# Formation energy and density of crystals of three elements

This table contains 12 crystals of three elements with their formation energy and density, calculated with LDA in SIESTA.

```
crystal	structure	formation energy (eV/atom)	density (g/cm³)
HfTi3H8	I4/mmm	-0.78	6.31
IrRu3Se8	R-3	-0.41	8.91
CdCuSb	half-Heusler	0.04	8.34
NbGe2Sb	P3m1	0.28	6.33
TaVS5	I4mm	-0.55	3.08
NaSnP	P6_3mc	-0.31	3.91
Al3GaO6	R3	-3.31	4.76
Zn2Ni3Sn2	C2/m	-0.10	8.45
Hf5C2N3	C2/m	-1.95	13.88
AlIn3O6	R3	-2.27	6.84
Co2NiSn	P4/mmm	0.06	10.20
Al4GeC2	R3m	0.13	3.45
```

The highest density in the table is that of Hf5C2N3 (13.88 g/cm³), the lowest that of TaVS5 (3.08 g/cm³). There is no evident relation between density and formation energy among these crystals.